**Density and volume per atom of crystals that contain carbon**

We calculated density and volume per atom for 13 crystals that contain carbon with PBE, using VASP. The table gives the results. Unlike the other columns, the mean atomic mass comes from the formula alone.

```
crystal  structure  density (g/cm³)  volume per atom (Å³)  mean atomic mass (u)
Sn4C         P-3m1              7.1                 22.82                  97.4
Ir2C3         R-3c             12.5                 11.17                  84.1
InC2        P4/mbm              4.7                 16.39                  46.3
ZrTi5C6       Pmmm              5.2                 10.69                  33.6
MgGeC2      P6_222              2.9                 17.47                  30.2
ZnC3         Fd-3m              4.3                  9.88                  25.4
Al4C            P1              2.8                 14.43                  24.0
Al3C2         C2/m              3.0                 11.47                  21.0
SiC             P1              3.0                 11.01                  20.0
MgC2        rutile              2.1                 12.95                  16.1
C4S          I-43m              3.0                  8.95                  16.0
CO2       fluorite              3.2                  7.60                  14.7
C4N          Im-3m              2.8                  7.38                  12.4
```

Where the density is higher, the mean atomic mass is mostly higher as well. One exception is CO2 compared with Al4C: its density is higher (3.2 g/cm³ against 2.8 g/cm³), but its mean atomic mass is lower (14.7 u against 24.0 u). The lower density of Al4C despite its heavier atoms follows from its volume per atom, 14.43 Å³ compared with 7.60 Å³ for CO2. Of the crystals listed, Ir2C3 has the highest density (12.5 g/cm³) and MgC2 the lowest density (2.1 g/cm³).